**Calculated band gaps of crystals of space group Imm2**

The table lists the band gaps of 11 crystals of space group Imm2, calculated with HSE06 in VASP. The calculations start from structures that had already been relaxed with r2SCAN. Unlike the other columns, the mean atomic mass derives from the formula rather than from the calculations.

| crystal | band gap (eV) | mean atomic mass (u) |
|---|---|---|
| Cd3SeS2 | 1.9 | 80.1 |
| In4Cu4SeS7 | 1.1 | 63.6 |
| Zn2HgSe2S | 1.4 | 86.9 |
| Al2Se2S | 3.3 | 48.8 |
| Ga2Te3 | 1.0 | 104.4 |
| Al4AgAu3O8 | 1.8 | 58.4 |
| In3Sb2As | 0.2 | 110.5 |
| Al2InAsP2 | 1.9 | 50.9 |
| Ga2InSb3 | 0.5 | 103.3 |
| ZnCdHgSe3 | 1.1 | 102.5 |
| YSc2In2N5 | 2.3 | 47.8 |

Al2Se2S shows the largest band gap in the table (3.3 eV), while In3Sb2As shows the smallest band gap (0.2 eV). Where the band gap is larger, the mean atomic mass is usually lower. Take Cd3SeS2 and Al4AgAu3O8. The band gap of Cd3SeS2 is larger, 1.9 eV against 1.8 eV, but its mean atomic mass, 80.1 u, is higher than that of Al4AgAu3O8, 58.4 u. The mean band gap is 2.3 eV for the 3 crystals that contain aluminium and 1.2 eV for all other crystals in the table.